The table lists maximum gap near the Fermi level, outward shift of the neighbours and defect formation energy for 9 point defects in crystals that contain tellurium. We compute every value with rev-vdW-DF2, running VASP.

| crystal | crystal structure | defect | max. gap near the Fermi level (eV) | mean outward shift of neighbours (Å) | defect formation energy (eV) |
|---|---|---|---|---|---|
| Sc2Ge2Te5 | P-3m1 | Te vacancy (next to 3 Ge and 3 Sc), cell of 35 atoms | 0.333 | -0.20 | 2.489 |
| W2TeSe2S | P3m1 | Se-on-W antisite (next to 3 S and 3 Se), cell of 24 atoms | 0.348 | 0.10 | 4.686 |
| PbBi2Te4 | R-3m | Bi vacancy, cell of 27 atoms | 0.654 | -0.04 | 2.462 |
| GeBi2Te2Se2 | R3m | Bi vacancy (site 1 of 2), cell of 27 atoms | 0.376 | -0.04 | 2.099 |
| WTeSe | P-6m2 | Te-on-Se antisite (site 1 of 2), cell of 36 atoms | 0.544 | 0.10 | 0.678 |
| WMoTe2Se2 | P-6m2 | W-on-Mo antisite, cell of 24 atoms | 0.759 | 0.01 | 0.607 |
| GeBiSb3Te7 | P3m1 | Sb vacancy (site 3 of 3), cell of 35 atoms | 0.383 | -0.04 | 1.629 |
| SnSb2Te4 | R-3m | Sn vacancy, cell of 27 atoms | 0.450 | -0.06 | 1.131 |
| WMo3Te8 | Imm2 | Te vacancy (site 4 of 4), cell of 23 atoms | 0.225 | -0.11 | 2.889 |

If we scan the maximum gap near the Fermi level column, the W-on-Mo antisite in WMoTe2Se2 comes out on top and the Te vacancy in WMo3Te8 ends up at the bottom. If we compare any two crystals, the one with the larger maximum gap near the Fermi level most often has the lower defect formation energy. Not every pair follows it. The Bi vacancy in PbBi2Te4 has a maximum gap near the Fermi level of 0.654 eV and the Sb vacancy in GeBiSb3Te7 one of 0.383 eV, but the defect formation energy of the Bi vacancy in PbBi2Te4 is 2.462 eV, which is higher than the 1.629 eV of the Sb vacancy in GeBiSb3Te7.

The defects are neutral, and their energies are for atoms exchanged with the pure elements.